**Sheets that contain sulfur: minimum direct gap and mean nearest-neighbour distance**

The following table gives minimum direct gap and mean nearest-neighbour distance for 9 sheets that contain sulfur. Each value is a calculated one. The method is rev-vdW-DF2, and the program is VASP.

```
crystal                        form  minimum direct gap (eV)  mean nearest-neighbour distance (Å)
GaInS3                 single layer                    1.999                                2.348
GaInS2       turned 180°, S over In                    1.413                                2.450
W3Se2S4                    2 layers                    1.294                                2.443
Al2Ge2S5               single layer                    1.098                                2.515
Ge5Sn3Se5S3            single layer                    0.998                                2.559
WMoTeS3                    2 layers                    0.793                                2.458
Ge3SnAsS2Cl            single layer                    0.594                                2.481
Sn2Pb2TeS3             single layer                    0.294                                2.721
GeSnSe2S2                  2 layers                    0.280                                2.536
```

- The minimum direct gap and the mean nearest-neighbour distance tend to move in opposite directions. A larger minimum direct gap usually goes with a smaller mean nearest-neighbour distance.
- An exception is Al2Ge2S5. Its minimum direct gap of 1.098 eV is larger than the 0.793 eV of WMoTeS3. Its mean nearest-neighbour distance of 2.515 Å is larger than the 2.458 Å of WMoTeS3.
- Sn2Pb2TeS3 has the largest mean nearest-neighbour distance in the table, 2.721 Å. GaInS3 has the smallest, 2.348 Å.